Values of maximum atomic spin moments for crystals of space group P6/mmm

Calculations with LDA in VASP gave maximum atomic spin moments for 6 crystals of space group P6/mmm. The table collects the results. These calculations start from structures relaxed with PBE. The mean atomic mass is taken from the formula, not from the calculations.

```
crystal     mean atomic mass (u)  max. spin moment of an atom (μB)
FeCoSn2                     88.0                               1.7
FeNiSn2                     88.0                               1.8
LuMn6Sn6                    93.6                               2.2
ScMn6Sn6                    83.6                               2.2
MgMn6Sn6                    82.0                               2.3
Cs2Mn3SeN2                  67.2                               3.9
```

Where the maximum atomic spin moment is larger, the mean atomic mass is usually lower. Compare LuMn6Sn6 with FeCoSn2. The maximum atomic spin moment of LuMn6Sn6 is larger: 2.2 μB against 1.7 μB. The mean atomic mass of LuMn6Sn6 is higher: 93.6 u against 88.0 u. The maximum atomic spin moment ranges from 1.7 μB for FeCoSn2 to 3.9 μB for Cs2Mn3SeN2.